What we had here were 13 crystals of space group Pmmm that contain platinum, and for each of them we calculated the Fermi velocity, lattice parameter a and density of states near the Fermi level with PBE, using Quantum ESPRESSO.

| crystal | mean Fermi velocity (×10⁵ m/s) | a (Å) | DOS within 0.2 eV of the Fermi level (states/eV per atom) |
|---|---|---|---|
| Fe2NiPt | 4.14 | 2.652 | 0.65 |
| MnNi2Pt | 2.33 | 2.697 | 1.20 |
| CoNiPt2 | 3.11 | 2.703 | 1.15 |
| FeNiPt2 | 3.06 | 2.719 | 1.04 |
| Cu3Pt | 6.83 | 2.720 | 0.36 |
| NiPdPt2 | 2.71 | 2.748 | 1.57 |
| CuPt3 | 2.65 | 2.764 | 1.39 |
| TiAlCoPt | 3.09 | 3.380 | 0.74 |
| FeNiPtRe | 2.58 | 3.488 | 1.26 |
| CoNiPtRu | 2.68 | 3.589 | 1.42 |
| AlCuAgPt | 6.93 | 3.631 | 0.38 |
| TiTaPtRu | 4.18 | 3.712 | 1.01 |
| TiFeNiPt | 3.16 | 3.712 | 0.47 |

We looked for a link between Fermi velocity and lattice parameter a and, for these crystals, did not find a clear one. The Fermi velocity alone did not settle the lattice parameter a. NiPdPt2 at 2.71 ×10⁵ m/s and CoNiPtRu at 2.68 ×10⁵ m/s were close in Fermi velocity, yet their lattice parameters a were 2.748 Å and 3.589 Å. The 3 crystals that contain titanium had a mean lattice parameter a of 3.601 Å, compared with 2.971 Å for the others.